Here 7 boron interstitials appear with their defect formation energy and density of states near the Fermi level, each computed with PBEsol using VASP 6.6.1.

```
crystal  crystal structure                                                                     defect  defect formation energy (eV)  DOS within 0.4 eV of the Fermi level (states/eV per atom)
LaAu                  Cmcm  B interstitial, −0.5% biaxial strain in the (001) plane, cell of 25 atoms                         1.143                                                      0.826
RhO2              P4_2/mnm                                           B interstitial, cell of 25 atoms                        -2.337                                                      0.481
Ni2B                I4/mcm                                           B interstitial, cell of 25 atoms                         3.199                                                      0.474
OsO2                rutile                                           B interstitial, cell of 25 atoms                         1.137                                                      0.463
WMoN2             P6_3/mmc                                           B interstitial, cell of 33 atoms                         4.238                                                      0.360
NbC                 I4/mmm  B interstitial, +1.6% biaxial strain in the (001) plane, cell of 33 atoms                         2.478                                                      0.357
TaB                   Cmcm                                           B interstitial, cell of 29 atoms                         5.791                                                      0.231
```

A higher defect formation energy tends to go with a lower density of states near the Fermi level. Compare the B interstitial in LaAu with the B interstitial in RhO2: the B interstitial in LaAu has the higher defect formation energy (1.143 eV versus -2.337 eV) but the higher density of states near the Fermi level (0.826 states/eV per atom versus 0.481 states/eV per atom).

Compare the B interstitial in LaAu and the B interstitial in OsO2: similar defect formation energies (1.143 eV, 1.137 eV), clearly different densities of states near the Fermi level (0.826 states/eV per atom, 0.463 states/eV per atom). The B interstitial in TaB shows the lowest density of states near the Fermi level, 0.231 states/eV per atom, and the B interstitial in LaAu the highest, 0.826 states/eV per atom. Each defect is neutral, and its energy counts the exchanged atoms against the pure elements.